# Crystals of space group Pmmm: lattice parameter a and degree of spin polarisation near the Fermi level

The table below lists the lattice parameter a and degree of spin polarisation near the Fermi level of 15 crystals of space group Pmmm, as calculated with PBEsol in SIESTA 5.4.2.

```
crystal     a (Å)  degree of spin polarisation (%)
CoNiPtRu   3.5418                            10.04
SrCaCo2O5  3.5872                            86.44
FeNiPdPt   3.6349                            56.47
SrCaCr2O5  3.6893                            89.63
CoNiCuPt   3.5644                            67.71
InNi3      2.8689                            32.82
SrCaMn2O5  3.6580                            41.46
FeCoNiPt   3.5908                            46.64
TiCoCu2    2.5379                            19.57
Ni3Pt      2.6021                            71.03
FeCoNiPd   3.5556                            62.96
FeCoPdPt   3.6925                            55.29
MnFeNiPd   3.5879                            46.09
Ni3Pd      2.5716                            79.65
CoPdPtRu   3.7470                             9.97
```

In this table, the degree of spin polarisation near the Fermi level and the lattice parameter a show no clear relation to each other. It should be borne in mind that calculations of this kind do not show whether all of these crystals can be made. Some of them exist only on paper.